**Computed formation energy and maximum atomic spin moment for crystals that contain cobalt**

Calculations with PBE+U in VASP yield the formation energy and maximum atomic spin moment of the 20 crystals that contain cobalt in the table.

| crystal | formation energy (eV/atom) | max. spin moment of an atom (μB) |
|---|---|---|
| Li3Co4BiO8 (C2/m) | −1.584 | 2.71 |
| Sr2CoSbO5 (Ima2) | −2.309 | 2.62 |
| Cs4Co3NiF12 (Im-3m) | −2.586 | 2.79 |
| FeCoC2O6 (P-1) | −1.736 | 3.77 |
| Tl4Fe3CoO8 (P2) | −1.169 | 4.26 |
| LiCoAs2O7 (C2) | −1.690 | 3.12 |
| BaAlCoF7 (C2/c) | −3.512 | 2.78 |
| K2Co3PdO6 (C2/m) | −1.306 | 2.65 |
| Na4CoO3 (Cc) | −1.492 | 2.57 |
| VCo3PO8 (C2/m) | −2.007 | 2.74 |
| Co2Os2O7 (Fd-3m) | −1.263 | 2.70 |
| Mn3CoO7 (R-3) | −1.748 | 3.16 |
| Ba4Sc2Co2O9 (Fmmm) | −2.915 | 2.49 |
| Rb3Mn2CoF9 (P6_3/mmc) | −2.892 | 4.65 |
| Zn4FeCo3O8 (Cm) | −1.550 | 3.71 |
| Co2SnO5 (C2/c) | −1.507 | 2.99 |
| CsBe3CoF9 (P-6c2) | −3.272 | 2.82 |
| LiCoMoO4 (P4_122) | −1.933 | 2.65 |
| CaMnCo4O8 (F-43m) | −1.709 | 4.52 |
| La3CoO6 (Cmc2_1) | −3.262 | 2.96 |

At the extremes of maximum atomic spin moment stand Rb3Mn2CoF9 with 4.65 μB and Ba4Sc2Co2O9 with 2.49 μB. No clear relation between maximum atomic spin moment and formation energy emerges from the table.